For 6 crystals of space group R-3c we compute the mean nearest-neighbour distance, effective hole mass and band gap with r2SCAN in VASP 6.6.1. The table gives the values.

```
crystal  mean nearest-neighbour distance (Å)  hole mass (mₑ)  band gap (eV)
Lu2O3                                   2.19           1.425            4.6
LaScO3                                  2.15           0.865            4.6
Lu2Te3                                  3.00           0.252            1.4
TaAgO3                                  2.08           1.804            2.2
Lu2Se3                                  2.78           0.411            2.4
Lu2S3                                   2.65           0.553            2.9
```

In most cases a larger mean nearest-neighbour distance comes with a smaller effective hole mass. A case that does not fit is the comparison of Lu2O3 (mean nearest-neighbour distance 2.19 Å, effective hole mass 1.425 mₑ) with LaScO3 (mean nearest-neighbour distance 2.15 Å, effective hole mass 0.865 mₑ), where the larger mean nearest-neighbour distance is accompanied by a larger effective hole mass. The largest value of the effective hole mass belongs to TaAgO3 (1.804 mₑ) and the smallest to Lu2Te3 (0.252 mₑ).